Below are 10 bromine-doped crystals. For each one, the table shows the distance to the site's neighbours, maximum gap near the Fermi level and change in volume per atom that come out of our PBE+D3(BJ) calculations in VASP.

| crystal | crystal structure | defect | mean distance to neighbours (Å) | max. gap near the Fermi level (eV) | change in volume (%) |
|---|---|---|---|---|---|
| Al2SeS | P3m1 | Br-doped, cell of 48 atoms | 2.6491 | 0.907 | 0.22 |
| BiSbTe2Se | R3m | Br-doped, cell of 30 atoms | 3.0678 | 0.206 | 0.34 |
| W2Mo2Se3S5 | P3m1 | Br-doped, cell of 36 atoms | 2.6227 | 0.243 | -0.02 |
| NbCl4 | C2/m | Br-doped, cell of 30 atoms | 2.6688 | 0.961 | 0.89 |
| Ga4SeS3 | P3m1 | Br-doped, cell of 32 atoms | 2.6916 | 0.832 | 1.04 |
| ZrS2 | CdI2 type | Br-doped, cell of 27 atoms | 2.8020 | 0.817 | 1.07 |
| LuIO | P4/nmm | Br-doped, cell of 24 atoms | 3.6739 | 3.304 | -1.15 |
| Sb2TeSeS | R3m | Br-doped, −1.5% biaxial strain in the (0001) plane, cell of 35 atoms | 3.0725 | 0.371 | 1.51 |
| WSeS | P6_3mc | Br-doped, cell of 24 atoms | 2.6338 | 0.465 | 0.18 |
| In4TeSeS2 | P3m1 | Br-doped, cell of 32 atoms | 2.8436 | 0.304 | 1.45 |

The maximum gap near the Fermi level runs from 0.206 eV for Br-doped BiSbTe2Se up to 3.304 eV for Br-doped LuIO. In this table, maximum gap near the Fermi level and change in volume per atom don't track each other in any clear way.